# Table of distance to the site's neighbours and change in volume per atom, point defects in crystals that contain cadmium

The table below lists distance to the site's neighbours and change in volume per atom for 9 point defects in crystals that contain cadmium. All values were calculated with r2SCAN in VASP 6.6.1.

| crystal | crystal structure | defect | mean distance to neighbours (Å) | change in volume (%) |
|---|---|---|---|---|
| ZnIn4CdO8 | F-43m | 12.5% N | 2.18 | 0.7 |
| CdGeO3 | R-3 | 12.5% Sb | 2.40 | 3.1 |
| ZnCdTe2 | P3m1 | P-doped, cell of 36 atoms | 2.49 | −2.1 |
| Zn2Cd2TeS3 | P3m1 | 12.5% In | 2.63 | 2.6 |
| CdGeAs2 | I-42d | Se-doped, cell of 32 atoms | 2.65 | 1.1 |
| ZnCd2S3 | P3m1 | Sb-doped, cell of 24 atoms | 2.73 | 2.5 |
| CdTe | zinc blende | Bi-doped, cell of 32 atoms | 2.84 | 0.3 |
| Cd2SeS | R-3m | 25% Br | 2.93 | 1.8 |
| BaCdSbF | P4/nmm | 25% Te | 3.03 | 0.9 |

Knowing the distance to the site's neighbours of a crystal in this table does not help predict its change in volume per atom. Mean distance to the site's neighbours: 2.51 Å for the 4 crystals that contain zinc, 2.77 Å for the rest. The distance to the site's neighbours ranges from 2.18 Å for ZnIn4CdO8 with 12.5% N to 3.03 Å for BaCdSbF with 25% Te.